This table covers 8 zinc vacancies. It gives their maximum atomic spin moment and maximum gap near the Fermi level, calculated with r2SCAN. The program was the unnamed code. A relaxation with PBEsol preceded these calculations.

```
crystal,crystal structure,defect,max. spin moment of an atom (μB),max. gap near the Fermi level (eV)
Mg3Zn2O5,R-3m,"Zn vacancy, cell of 39 atoms",0.21,3.705
ScZnAlO4,R3m,"Zn vacancy, cell of 27 atoms",0.45,4.022
Mg5ZnO6,Amm2,"Zn vacancy, cell of 47 atoms",0.21,3.001
Sc3Zn2InO8,Cm,"Zn vacancy (site 1 of 2), cell of 27 atoms",0.55,2.695
MgZnO2,Cmmm,"Zn vacancy, cell of 31 atoms",0.36,2.507
Mg2Zn3CdO6,R3,"Zn vacancy, cell of 23 atoms",0.37,1.796
ZnIn2O4,spinel,"Zn vacancy, cell of 27 atoms",0.43,1.729
ZnSiN2,R3m,"Zn vacancy, cell of 27 atoms",0.32,0.917
```

The maximum gap near the Fermi level ranges from 0.917 eV for the Zn vacancy in ZnSiN2 to 4.022 eV for the Zn vacancy in ScZnAlO4. There is no clear link between the maximum atomic spin moment and the maximum gap near the Fermi level in these data.